Table of change in volume per atom and substitution energy for point defects in crystals that contain titanium

The change in volume per atom and substitution energy of 8 point defects in crystals that contain titanium are listed below. They were computed with the unnamed code, using r2SCAN.

| crystal | crystal structure | defect | change in volume (%) | substitution energy (eV) |
|---|---|---|---|---|
| Ti3Ga | P6_3/mmc | W-doped, cell of 24 atoms | −0.5 | 0.467 |
| Ti2Cu | I4/mmm | Nb-doped, cell of 27 atoms | 0.4 | 0.466 |
| Ti2PdPt9 | P4/mmm | Co-doped, cell of 24 atoms | −0.9 | 0.431 |
| HfTiSi2 | Pmn2_1 | As-doped, cell of 32 atoms | 0.4 | 0.307 |
| Ti | P6/mmm | Zr-doped, cell of 36 atoms | 1.2 | 0.294 |
| Ti3Ta3Al2C4 | P-3m1 | Zr-doped, cell of 48 atoms | 0.8 | 0.026 |
| Hf3Ti3C2N4 | Cm | Zr-doped, cell of 36 atoms | 1.3 | −0.014 |
| TiTa3C3 | R3m | Zr-doped, cell of 28 atoms | 1.2 | −0.351 |

The substitution energy ranges from −0.351 eV for Zr-doped TiTa3C3 to 0.467 eV for W-doped Ti3Ga. The table shows an inverse link. A larger change in volume per atom mostly comes with a lower substitution energy. W-doped Ti3Ga and Co-doped Ti2PdPt9 go against this tendency. The change in volume per atom of W-doped Ti3Ga is larger, −0.5 % against −0.9 %. Yet its substitution energy is higher, 0.467 eV against 0.431 eV. The mean substitution energy is −0.113 eV for the 3 crystals that contain carbon. It is 0.393 eV for the remaining crystals. The defects are neutral. Their energies are for atoms exchanged with the pure elements.